## Calculated maximum shift of a host atom and outward shift of the neighbours of oxygen vacancies

Using VASP with PBEsol, we computed the maximum shift of a host atom and outward shift of the neighbours of 15 oxygen vacancies, and the table reports the results.

```
crystal     crystal structure                                                                              defect  max. shift of a host atom (Å)  mean outward shift of neighbours (Å)
FeBO3                    R-3c                                                         O vacancy, cell of 39 atoms                           1.08                                  0.84
W3MoO12                    P4                                           O vacancy (site 5 of 6), cell of 31 atoms                           0.51                                  0.51
GeO2                   P3_221                                                         O vacancy, cell of 26 atoms                           0.34                                 -0.26
Sc2AlInO6                  R3                                           O vacancy (site 2 of 2), cell of 39 atoms                           0.31                                  0.00
Ba2ZnO3                  C2/c                                           O vacancy (site 3 of 4), cell of 23 atoms                           0.31                                 -0.26
BiAsO4                 I4_1/a                                                         O vacancy, cell of 23 atoms                           0.23                                 -0.20
K3NdP2O8               P2_1/m                                           O vacancy (site 6 of 6), cell of 27 atoms                           0.19                                 -0.14
Ba3ZrTi2O9              P-3m1                                          O vacancy (next to 2 Ti), cell of 29 atoms                           0.18                                  0.18
TiVAl2O6                  R-3                                                         O vacancy, cell of 39 atoms                           0.18                                 -0.06
YScTa2O8                   P2                            O vacancy (next to 1 Sc, 1 Ta and 1 Y), cell of 23 atoms                           0.18                                 -0.03
WO3                    P4/mmm  O vacancy (site 2 of 2), −0.5% biaxial strain in the (001) plane, cell of 31 atoms                           0.17                                  0.16
AlGaIn2O6               P-6m2                                 O vacancy (next to 1 Ga and 3 In), cell of 29 atoms                           0.16                                 -0.03
OsO2                   rutile                                                         O vacancy, cell of 23 atoms                           0.15                                 -0.11
Ta3NbO10                   P1                                          O vacancy (site 8 of 10), cell of 27 atoms                           0.12                                  0.01
HfO2                   Pca2_1                                           O vacancy (4-fold site), cell of 23 atoms                           0.07                                 -0.01
```

The data give no clear sign that the outward shift of the neighbours depends on the maximum shift of a host atom. The values of the maximum shift of a host atom span a range between the O vacancy in HfO2, at 0.07 Å, and the O vacancy in FeBO3, at 1.08 Å.